Films with (11-20) faces: minimum direct gap, ionisation energy and electron affinity

Calculations with r2SCAN in GPAW gave the minimum direct gap, ionisation energy and electron affinity listed here for 12 films with (11-20) faces. Geometries were taken from a prior relaxation with PBEsol.

```
crystal           crystal structure             film  minimum direct gap (eV)  ionisation energy (eV)  electron affinity (eV)
GaInTe2(11-20)                 R-3m            4.2 Å                    0.596                   5.360                     4.8
BeGeAs2(11-20)                  R3m            3.8 Å                    1.538                   5.558                     4.4
Si2GeC(11-20)                  P3m1            6.8 Å                    0.684                   4.619                     4.4
GaAlAs2(11-20)                  R3m           10.0 Å                    1.480                   5.421                     4.4
AlGaAsN(11-20)                 P3m1            7.1 Å                    0.828                   5.178                     4.3
AlGa2AsP2(11-20)               P3m1            7.8 Å                    1.770                   5.632                     4.2
CdS(11-20)                 wurtzite           10.3 Å                    2.187                   6.320                     4.1
CdHgTeSe(11-20)                 R3m            4.5 Å                    1.802                   5.536                     3.7
GaAlN2(11-20)                  P3m1            7.9 Å                    2.661                   5.933                     3.3
SiGeSn2(11-20)                  R3m  4.3 Å, H-capped                    2.191                   5.070                     3.0
Si5Sn(11-20)                   P3m1  4.0 Å, H-capped                    2.317                   5.217                     2.9
Na3YCl6(11-20)                  R-3            3.5 Å                    5.362                   7.031                     1.7
```

Across the table, the electron affinity tends to be smaller in crystals whose minimum direct gap is larger. Compare BeGeAs2(11-20) and AlGaAsN(11-20): the minimum direct gap is 1.538 eV for BeGeAs2(11-20) and 0.828 eV for AlGaAsN(11-20), while the electron affinity is 4.4 eV and 4.3 eV. So the crystal with the larger minimum direct gap here has the larger electron affinity.